Calculated minimum direct gaps of crystals of four elements

Runs with MS2 in VASP 6.6.1 give the minimum direct gaps of 9 crystals of four elements shown below. These calculations use structures relaxed earlier with PBE. The calculations do not produce the mean atomic mass. The formula determines it.

| crystal | structure | mean atomic mass (u) | minimum direct gap (eV) |
|---|---|---|---|
| Ca2SeSO6 | Pmn2_1 | 28.72 | 4.85 |
| Sr2ZrTiO6 | P4/mmm | 41.03 | 2.76 |
| ZrHfGe2O8 | P2 | 45.25 | 3.68 |
| BaCaZr2O6 | Cmmm | 45.59 | 3.63 |
| NaLiTa2O6 | R3 | 48.78 | 3.51 |
| BaSn2PbO6 | Amm2 | 67.79 | 1.78 |
| Cs2Zn3SeN2 | P6/mmm | 71.12 | 0.45 |
| LaTaPb2O6 | R3 | 83.03 | 2.48 |
| Cs4ZrSnI12 | R-3m | 125.80 | 1.00 |

- The minimum direct gap ranges from 0.45 eV for Cs2Zn3SeN2 to 4.85 eV for Ca2SeSO6.
- Crystals with a larger minimum direct gap tend to have a lower mean atomic mass.
- Compare BaCaZr2O6 with Sr2ZrTiO6: the minimum direct gap of BaCaZr2O6 is larger at 3.63 eV (against 2.76 eV), but its mean atomic mass of 45.59 u is higher than the 41.03 u of Sr2ZrTiO6.

Not every crystal here is known to be makeable. Calculations of this kind cannot settle that, and some of the structures exist only on paper.